For 10 films that contain silver, I give the work function, density of states near the Fermi level and surface energy below. These are calculated values, obtained with PBEsol as implemented in the unnamed plane-wave code.

<table>
<tr><th>crystal</th><th>crystal structure</th><th>film</th><th>work function (eV)</th><th>DOS within 0.2 eV of the Fermi level (states/eV per atom)</th><th>surface energy (J/m²)</th></tr>
<tr><td>In4CuAg(110)</td><td>Cmme</td><td>9.4 Å</td><td>4.1</td><td>0.420</td><td>0.7</td></tr>
<tr><td>SrNiAgAs2(100)</td><td>I-4m2</td><td>8.5 Å</td><td>3.9</td><td>0.510</td><td>0.8</td></tr>
<tr><td>SrAg2(110)</td><td>Imma</td><td>4.0 Å</td><td>2.9</td><td>0.370</td><td>0.8</td></tr>
<tr><td>Th2Ag(101)</td><td>I4/mcm</td><td>11.3 Å</td><td>3.4</td><td>1.395</td><td>1.4</td></tr>
<tr><td>TiAl2Ag(110)</td><td>P4/mmm</td><td>8.1 Å</td><td>4.3</td><td>0.678</td><td>1.5</td></tr>
<tr><td>CoCu2Ag(11-20)</td><td>P3m1</td><td>3.9 Å</td><td>4.5</td><td>0.608</td><td>1.6</td></tr>
<tr><td>AlCoAg(110)</td><td>I4mm</td><td>6.1 Å</td><td>4.7</td><td>0.930</td><td>1.7</td></tr>
<tr><td>Ag2Pd7(10-11)</td><td>P-31m</td><td>10.6 Å</td><td>4.9</td><td>1.512</td><td>1.8</td></tr>
<tr><td>Co2CuAg(010)</td><td>Cm</td><td>3.9 Å</td><td>4.5</td><td>1.038</td><td>1.9</td></tr>
<tr><td>AgMo(010)</td><td>P2_1/m</td><td>10.2 Å</td><td>4.6</td><td>0.656</td><td>2.1</td></tr>
</table>

Crystals with a higher surface energy mostly have a larger work function as well, though not in every case. Compare Th2Ag(101) with In4CuAg(110): Th2Ag(101) has the higher surface energy (1.4 J/m² versus 0.7 J/m²), but a work function (3.4 eV) that is smaller than that of In4CuAg(110) (4.1 eV). A second exception: Co2CuAg(010) has the higher surface energy (1.9 J/m² against 1.7 J/m² for AlCoAg(110)), yet its work function is smaller (4.5 eV against 4.7 eV). The largest work function in the table belongs to Ag2Pd7(10-11), at 4.9 eV, and the smallest to SrAg2(110), at 2.9 eV.